Worked example: outward shift of the neighbours, defect formation energy and density of states near the Fermi level for selenium vacancies

This exercise uses calculated data for 6 selenium vacancies. The table gives outward shift of the neighbours, defect formation energy and density of states near the Fermi level, obtained with r2SCAN+rVV10 in the unnamed plane-wave code.

| crystal | crystal structure | defect | mean outward shift of neighbours (Å) | defect formation energy (eV) | DOS within 0.4 eV of the Fermi level (states/eV per atom) |
|---|---|---|---|---|---|
| TaMoSe4 | Cm | Se vacancy (site 1 of 4), cell of 35 atoms | 0.20 | 2.98 | 0.41 |
| VCrP2Se8 | C2 | Se vacancy (site 2 of 4), cell of 35 atoms | 0.00 | 1.82 | 0.17 |
| NbWSe4 | P-6m2 | Se vacancy (next to 3 Nb), cell of 23 atoms | 0.18 | 2.44 | 0.22 |
| TaWSe2S2 | P3m1 | Se vacancy (next to 3 Ta), cell of 23 atoms | 0.17 | 2.42 | 0.19 |
| TaW3Te4Se4 | P3m1 | Se vacancy (site 3 of 4), cell of 35 atoms | 0.51 | 3.46 | 0.34 |
| PdSe2 | Pa-3 | Se vacancy, cell of 23 atoms | 0.00 | 1.20 | 0.57 |

A tendency appears when we sort by the outward shift of the neighbours. As the outward shift of the neighbours becomes larger, the defect formation energy mostly becomes higher.